# Table of distance to the site's neighbours, change in volume per atom and maximum gap near the Fermi level for point defects in crystals that contain aluminium

The distance to the site's neighbours, change in volume per atom and maximum gap near the Fermi level given here for 8 point defects in crystals that contain aluminium came from r2SCAN calculations run in VASP.

| crystal | crystal structure | defect | mean distance to neighbours (Å) | change in volume (%) | max. gap near the Fermi level (eV) |
|---|---|---|---|---|---|
| Al2O3 | R-3c | Ce-doped, cell of 40 atoms | 2.3061 | 5.10 | 4.348 |
| MnAl2O4 | spinel | Cu-doped, cell of 28 atoms | 1.9805 | -1.20 | 3.078 |
| Al2InN3 | Cmc2_1 | Zn-doped, cell of 24 atoms | 2.0176 | 1.26 | 1.950 |
| InAlN2 | R3m | Si-doped, cell of 28 atoms | 1.7709 | -3.34 | 1.664 |
| AlGaIn2P4 | P-4m2 | 25% Sn | 2.5658 | 0.93 | 1.448 |
| AlAgO2 | Pna2_1 | Ge-doped, cell of 32 atoms | 1.7608 | 1.84 | 1.064 |
| AlAs | wurtzite | 12.5% Ge | 2.5304 | 1.07 | 0.561 |
| ScAlCO | R-3m | As-doped, cell of 32 atoms | 2.2989 | 3.83 | 0.471 |

No clear connection between the distance to the site's neighbours and the change in volume per atom appeared in these data. The distance to the site's neighbours was about the same for Si-doped InAlN2 (1.7709 Å) and Ge-doped AlAgO2 (1.7608 Å), while the change in volume per atom was not: -3.34 % for Si-doped InAlN2, 1.84 % for Ge-doped AlAgO2.